For 16 point defects in crystals that contain silicon we computed the change in volume per atom and distance to the site's neighbours at the MACE-MPA-0 level in MACE 0.3.16. The results are given in the following table.

| crystal | crystal structure | defect | change in volume (%) | mean distance to neighbours (Å) |
|---|---|---|---|---|
| BaSi2 | CdI2 type | 11.1% Na | −1.64 | 3.26 |
| Si | P6_3/mmc | 2.78% N, −1.5% biaxial strain in the (0001) plane | −1.36 | 2.03 |
| HfSi7C8 | Pm | 6.25% N | −0.66 | 1.97 |
| SiGe3 | P-3m1 | P-doped, cell of 32 atoms | −0.41 | 2.44 |
| ZnSiN2 | R3m | O-doped, cell of 28 atoms | 0.08 | 1.65 |
| Si5GeSnC5 | P3m1 | 5% B | 0.24 | 2.08 |
| Si5Ge2C3 | Cm | 11.1% B | 0.55 | 2.00 |
| Si3GeO8 | C2/m | B-doped, cell of 36 atoms | 0.85 | 1.95 |
| Si4Ge3Sn5 | P3m1 | 20% Sb | 1.01 | 2.74 |
| TiSi2 | Cmcm | Zr-doped, cell of 30 atoms | 1.81 | 2.74 |
| In2Si2O7 | C2/m | Fe-doped, cell of 44 atoms | 2.02 | 1.86 |
| NiSi2 | R-3m | 6.25% Sb, −2% biaxial strain in the (111) plane | 3.01 | 2.68 |
| SiC | wurtzite | 12.5% Sb, −0.75% biaxial strain in the (0001) plane | 3.33 | 2.06 |
| TiNiSi2 | P4/mmm | 25% Zr | 4.05 | 2.72 |
| SiGe15 | P3m1 | 6.67% Bi | 4.73 | 2.75 |
| SiO2 | P3_121 | 16.7% Al | 9.63 | 1.74 |

The largest distance to the site's neighbours in the table belongs to BaSi2 with 11.1% Na (3.26 Å), and the smallest to O-doped ZnSiN2 (1.65 Å). Comparing the distance to the site's neighbours with the change in volume per atom across the table shows no clear pattern. The 3 crystals that contain oxygen have a mean distance to the site's neighbours of 1.85 Å, compared with 2.39 Å for the others.